For 6 crystals that contain rubidium, the table gives the effective hole mass and mean nearest-neighbour distance as calculated with LAK in VASP. Only the mean atomic mass is taken directly from the formula.

```
crystal,structure,mean atomic mass (u),hole mass (mₑ),mean nearest-neighbour distance (Å)
CsRbSn2Br6,P4/mmm,93.52,0.10,3.1669
CsRbPb2Br6,P4/mmm,111.22,0.22,3.2276
Rb2HgF4,I4/mmm,63.93,0.87,2.3990
RbCl,rock salt,60.46,1.75,3.2807
RbKSn8P6O24,R3,41.10,2.09,1.7200
RbSn4P3O12,F-43c,42.26,2.40,1.7289
```

No crystal in the table exceeds the mean nearest-neighbour distance of RbCl (3.2807 Å), and none falls below that of RbKSn8P6O24 (1.7200 Å). Where the mean nearest-neighbour distance is larger, the mean atomic mass is mostly higher too. The tendency does not hold for RbCl and CsRbSn2Br6: the mean nearest-neighbour distance of RbCl is larger (3.2807 Å against 3.1669 Å), but its mean atomic mass, 60.46 u, is lower than that of CsRbSn2Br6, 93.52 u. CsRbPb2Br6 and RbCl have nearly the same mean nearest-neighbour distance, 3.2276 Å and 3.2807 Å, but clearly different values of mean atomic mass, 111.22 u and 60.46 u.